For 7 crystals that contain nickel, the density, transverse speed of sound, bulk modulus and mean nearest-neighbour distance were calculated with SevenNet-0+D3(BJ), using SevenNet. The values are given in the table below.

| crystal | structure | density (g/cm³) | transverse speed of sound (km/s) | bulk modulus (GPa) | mean nearest-neighbour distance (Å) |
|---|---|---|---|---|---|
| K2NiO2 | I4/mmm | 2.844 | 2.173 | 29.14 | 2.1126 |
| RbK3Ni2O4 | Amm2 | 3.117 | 2.103 | 29.51 | 2.1296 |
| RbKNiO2 | Cmcm | 3.387 | 2.008 | 29.03 | 2.1424 |
| Rb3KNi2O4 | Amm2 | 3.634 | 1.832 | 27.54 | 2.1580 |
| Rb2NiO2 | I4/mmm | 3.865 | 1.711 | 25.45 | 2.1743 |
| TiNiGe | half-Heusler | 6.719 | 2.260 | 161.32 | 2.4318 |
| TiNiSn | half-Heusler | 7.388 | 1.979 | 126.80 | 2.5429 |

TiNiGe is found to have the highest bulk modulus in the table (161.32 GPa), while Rb2NiO2 has the lowest (25.45 GPa). Crystals with a higher bulk modulus mostly have a higher transverse speed of sound as well. TiNiSn and K2NiO2 run against this tendency. Although TiNiSn has the higher bulk modulus (126.80 GPa, compared with 29.14 GPa for K2NiO2), its transverse speed of sound of 1.979 km/s is lower than the 2.173 km/s of K2NiO2. The mean bulk modulus is 27.88 GPa among the 4 crystals that contain rubidium and 105.75 GPa among those that do not.